## Films that contain phosphorus: ionisation energy and minimum direct gap

Here are 11 films that contain phosphorus, each with its ionisation energy and minimum direct gap. The numbers come from calculations with HSE06@PBE, run in GPAW 26.7.0. A separate method, PBEsol, was used to relax the structures first.

| crystal | crystal structure | film | ionisation energy (eV) | minimum direct gap (eV) |
|---|---|---|---|---|
| AlGa5P6(010) | Cm | 11.5 Å | 5.8 | 2.41 |
| Al3Sb2P(100) | Imm2 | 4.2 Å | 5.8 | 2.39 |
| GaInP2(110) | I-42d | 8.0 Å | 5.7 | 2.29 |
| ZnPbPF(100) | P4/nmm | 4.0 Å | 5.0 | 2.25 |
| GaIn2P3(11-20) | P3m1 | 10.1 Å | 5.7 | 2.03 |
| Al2SbP(11-20) | R3m | 8.2 Å | 5.4 | 1.82 |
| Al5AsP4(100) | I-4 | 13.1 Å | 5.5 | 1.58 |
| Al2GaP2N(010) | – | 12 Å, N at the surface | 5.2 | 1.50 |
| Ga5As3P2(100) | Imm2 | 5.9 Å | 5.5 | 1.08 |
| Al5As4P(100) | I-4 | 13.4 Å | 5.0 | 0.96 |
| K4HgP2(11-20) | R-3m | 8.4 Å | 3.1 | 0.95 |

The minimum direct gap spans a range from 0.95 eV for K4HgP2(11-20) to 2.41 eV for AlGa5P6(010). In most cases, the crystals with the larger minimum direct gap also show the higher ionisation energy. The tendency does not hold for ZnPbPF(100) and Ga5As3P2(100). Of the two, ZnPbPF(100) has the larger minimum direct gap, at 2.25 eV compared with 1.08 eV. But its ionisation energy of 5.0 eV is lower than the 5.5 eV of Ga5As3P2(100). Crystals that contain arsenic number 3 here. They have a mean minimum direct gap of 1.21 eV, while the others have one of 1.96 eV. Al5As4P(100) and K4HgP2(11-20) have nearly the same minimum direct gap, 0.96 eV and 0.95 eV. Their ionisation energy differs clearly, 5.0 eV against 3.1 eV.